Calculated gap between filled and empty levels and maximum shift of a host atom of point defects in crystals that contain selenium

Below you will find 12 point defects in crystals that contain selenium, each with its gap between filled and empty levels and maximum shift of a host atom. These numbers were calculated, not measured: the method is GFN1-xTB, and the program is tblite.

| crystal | crystal structure | defect | gap between filled and empty levels (eV) | max. shift of a host atom (Å) |
|---|---|---|---|---|
| WSe2 | P6_3/mmc | W interstitial, −3% biaxial strain in the (0001) plane, cell of 25 atoms | 0.00 | 1.101 |
| ZrSe2 | CdI2 type | Zr vacancy, +0.75% biaxial strain in the (0001) plane, cell of 26 atoms | 0.40 | 0.942 |
| PtSe2 | – | Pt vacancy, sheet, cell of 35 atoms | 0.57 | 0.756 |
| Mo2SeS3 | P3m1 | S interstitial, cell of 25 atoms | 0.54 | 0.717 |
| MoSeS | P6_3mc | S interstitial, cell of 25 atoms | 0.70 | 0.694 |
| WMoSe2S2 | Pm | Mo vacancy (next to 2 S and 4 Se), cell of 23 atoms | 0.00 | 0.554 |
| W4Se3S5 | Pm | W vacancy (site 2 of 4), cell of 23 atoms | 0.05 | 0.499 |
| Ti3SnSe8 | – | Se vacancy (next to 3 Ti), sheet, cell of 35 atoms | 0.00 | 0.427 |
| W2Mo2Se5S3 | Pm | Cu interstitial, cell of 25 atoms | 0.00 | 0.317 |
| W3MoSe4S4 | Pm | Se vacancy (site 1 of 4), cell of 23 atoms | 0.43 | 0.185 |
| W4Se7S | P3m1 | Se vacancy (site 4 of 7), cell of 35 atoms | 0.55 | 0.176 |
| W2SeS3 | – | Se-on-S antisite (site 3 of 3), sheet, cell of 36 atoms | 2.15 | 0.035 |

The gap between filled and empty levels does not follow the maximum shift of a host atom in any clear way for these crystals.